The table lists mean nearest-neighbour distance and density for 17 crystals that contain molybdenum. All values were calculated with PET-MAD-S 1.6 in UPET.

| crystal | mean nearest-neighbour distance (Å) | density (g/cm³) |
|---|---|---|
| Mo2AsP (Pmc2_1) | 2.4609 | 7.996 |
| NbMoAs2 (P-3m1) | 2.5837 | 8.332 |
| WMoO6 (Fm-3m) | 1.8926 | 5.717 |
| Ba2WMoO8 (I-4) | 1.9399 | 5.623 |
| MoO3 (P4/nmm) | 1.7945 | 4.205 |
| Hf3Mo3C2N4 (P-3m1) | 2.2477 | 10.963 |
| LiMoO3 (R-3c) | 1.9497 | 4.931 |
| Nb3MoN4 (Pm-3m) | 2.1995 | 8.401 |
| Mo2AsP3 (Cm) | 2.4456 | 6.468 |
| Hf2MoN3 (P-3m1) | 2.2086 | 12.297 |
| W3Mo (Fm-3m) | 2.7435 | 16.910 |
| Nb5MoP3C3 (P3m1) | 2.3077 | 7.104 |
| MoSi2 (P6/mmm) | 2.4989 | 6.233 |
| WMo6 (C2/m) | 2.7333 | 11.366 |
| AlW3Mo4 (P2) | 2.7001 | 12.719 |
| WMo (P4/nmm) | 2.7406 | 14.627 |
| Ir3Mo (Cu3Au type) | 2.7388 | 19.222 |

As a rule, the entries with a higher density are also those with a larger mean nearest-neighbour distance. Nb3MoN4 and MoSi2 go against this: Nb3MoN4 has the higher density of the two (8.401 g/cm³ against 6.233 g/cm³), yet its mean nearest-neighbour distance is smaller, 2.1995 Å against 2.4989 Å. Another case runs against the tendency. The density of Hf2MoN3 (12.297 g/cm³) is higher than that of Mo2AsP (7.996 g/cm³), whereas the mean nearest-neighbour distance of Hf2MoN3 (2.2086 Å) is smaller than the mean nearest-neighbour distance of Mo2AsP (2.4609 Å). W3Mo and MoO3 mark the two ends of the range in mean nearest-neighbour distance, with 2.7435 Å and 1.7945 Å.